For 6 crystals that contain iodine we calculated the density, minimum optical phonon frequency and volume per atom with r2SCAN+rVV10 in VASP 6.6.1, and the table collects the results. Unlike the other columns, the mean atomic mass is fixed by the formula alone.

| crystal | structure | density (g/cm³) | min. optical phonon at Γ (cm⁻¹) | volume per atom (Å³) | mean atomic mass (u) |
|---|---|---|---|---|---|
| CuI | P4/nmm | 6.0 | −26.2 | 26.181 | 95.2 |
| AuI | P4_2/ncm | 8.3 | 17.7 | 32.248 | 161.9 |
| HfIN | R-3m | 8.6 | 64.5 | 20.559 | 106.5 |
| MnI2 | CdI2 type | 5.1 | 65.2 | 33.750 | 102.9 |
| MgI2 | CdI2 type | 4.5 | 66.6 | 34.343 | 92.7 |
| AgIO4 | I-42m | 5.4 | 82.7 | 15.208 | 49.8 |

Of all the crystals here, AgIO4 has the highest minimum optical phonon frequency, at 82.7 cm⁻¹, and CuI has the lowest, at −26.2 cm⁻¹. The mean atomic mass and the minimum optical phonon frequency mostly pull in opposite directions here. Where the mean atomic mass is higher, the minimum optical phonon frequency is usually lower. HfIN and CuI go against the trend. HfIN has the higher mean atomic mass of the two (106.5 u versus 95.2 u), but its minimum optical phonon frequency of 64.5 cm⁻¹ is higher than the −26.2 cm⁻¹ we get for CuI. If a frequency in this table comes out below zero, read it as an imaginary frequency. It shows that the structure would not stay in this form.